Calculated distance to the site's neighbours and change in volume per atom for point defects in crystals that contain selenium

The following 11 point defects in crystals that contain selenium were calculated with PBE+D3(BJ) in the unnamed plane-wave code. The table gives their distance to the site's neighbours and change in volume per atom.

```
crystal       crystal structure                                                              defect  mean distance to neighbours (Å)  change in volume (%)
ZrTiSe2S2                  P3m1                                                              25% As                           2.6382                 -2.33
BiSbTe2Se                    Cm                                          Ge-doped, cell of 30 atoms                           2.9608                 -2.28
Ga3InTe2Se2                P3m1                                          Cd-doped, cell of 32 atoms                           2.6345                 -1.22
Ga2In2Se3S                 P3m1                                          Zn-doped, cell of 32 atoms                           2.5047                 -0.99
Ga3In3Te4Se2                 Cm                                          Br-doped, cell of 36 atoms                           2.8137                 -0.88
W2SeS3                     P3m1  Fe-doped, +1% biaxial strain in the (0001) plane, cell of 24 atoms                           2.3495                 -0.64
Sn3Se2S4                  P-3m1                                          As-doped, cell of 36 atoms                           2.7140                 -0.15
V2W2SeS7                     Pm                                                            7.14% Cl                           2.4171                  0.02
TaPt3Se6S2                   Pm                                          Sb-doped, cell of 36 atoms                           2.7342                  0.22
WMoSe2S2                  P-6m2                                                            11.1% Sb                           2.5783                  1.74
Hf2TeSe2S                  P3m1                                                             12.5% I                           2.9169                  1.81
```

Sorting by change in volume per atom does not produce any recognizable order in the distance to the site's neighbours. The largest and smallest values of change in volume per atom are found for Hf2TeSe2S with 12.5% I (1.81 %) and ZrTiSe2S2 with 25% As (-2.33 %) respectively.